## Calculated density and mean nearest-neighbour distance for crystals that contain boron

The table lists density and mean nearest-neighbour distance for 13 crystals that contain boron, calculated with PET-OMat-S+D3(BJ) in UPET 0.3.1. The mean atomic mass is fixed by the chemical formula rather than computed.

```
crystal	structure	density (g/cm³)	mean nearest-neighbour distance (Å)	mean atomic mass (u)
Al3BAs4	Amm2	3.98	2.2749	48.93
B4SbP3	P-43m	4.17	2.0095	32.24
BP	wurtzite	3.03	1.9472	20.89
B3Sb2P	Cmc2_1	5.53	2.0466	51.15
Li3BN2	I4_1/amd	1.86	1.6748	9.94
AlB5N6	P31m	3.49	1.5874	13.76
Ga3B2P4N	R3m	4.14	1.9991	36.87
Al3BN4	Pm	3.32	1.7292	18.47
AlBP2	P-6m2	2.15	2.0940	24.93
In2BN3	Cmc2_1	6.83	1.7829	47.08
B2SbAs	R3m	5.75	2.1136	54.58
CuBSe2	I-42d	5.81	2.1494	58.07
AlB5N6	P3m1	3.46	1.5747	13.76
```

No crystal here exceeds the mean nearest-neighbour distance of Al3BAs4, which is 2.2749 Å, and none falls below that of AlB5N6 (P3m1), which is 1.5747 Å. In most pairs, the crystal with the higher mean atomic mass also has the larger mean nearest-neighbour distance.

The tendency does not hold for In2BN3 and AlBP2. The mean atomic mass of In2BN3 is higher, at 47.08 u against 24.93 u, but its mean nearest-neighbour distance is smaller: 1.7829 Å against 2.0940 Å. We find a further exception in B2SbAs and Al3BAs4. Here B2SbAs has the higher mean atomic mass, 54.58 u versus 48.93 u, while its mean nearest-neighbour distance of 2.1136 Å is smaller than the value of 2.2749 Å for Al3BAs4.